The table below collects the calculated density and volume per atom of 13 crystals that contain cadmium, obtained with PET-OMat-S in UPET 0.3.1. Only the mean atomic mass was not calculated, since it follows directly from the formula.

```
crystal,structure,density (g/cm³),mean atomic mass (u),volume per atom (Å³)
SmCd,CsCl type,7.854,131.4,27.78
In3Cd,P6_3/mmc,7.124,114.2,26.62
ZnCd3Te4,P3m1,5.472,114.1,34.64
CdPb4S5,P-6m2,5.786,110.2,31.61
CdAg2SnTe2Se2,Fmm2,5.604,107.5,31.85
Cd4Te2SeS,Amm2,5.290,102.0,32.01
Cd3HgSeS3,P3m1,5.424,89.1,27.28
ZnCd5Se5S,Cm,5.182,87.9,28.16
Zn4CdSe5,I-4m2,5.148,76.9,24.80
MgCd,Pmma,5.262,68.4,21.57
MgCd3S4,Pm-3m,5.036,61.2,20.19
CdCu7O8,P3m1,5.852,42.8,12.15
Mg3CdO4,P-4m2,3.878,31.2,13.35
```

Of the crystals listed, ZnCd3Te4 has the largest volume per atom, 34.64 Å³, and CdCu7O8 the smallest, 12.15 Å³. As a rule, the mean atomic mass tends to be higher where the volume per atom is larger.

An exception appears with Cd4Te2SeS and SmCd. Although Cd4Te2SeS has the larger volume per atom (32.01 Å³ against 27.78 Å³), its mean atomic mass of 102.0 u is lower than the 131.4 u of SmCd. For the 3 crystals that contain tellurium, the volume per atom averages 32.83 Å³, whereas the other crystals average 23.35 Å³. Despite almost equal volumes per atom, 27.78 Å³ for SmCd and 27.28 Å³ for Cd3HgSeS3, the two differ clearly in mean atomic mass: 131.4 u against 89.1 u.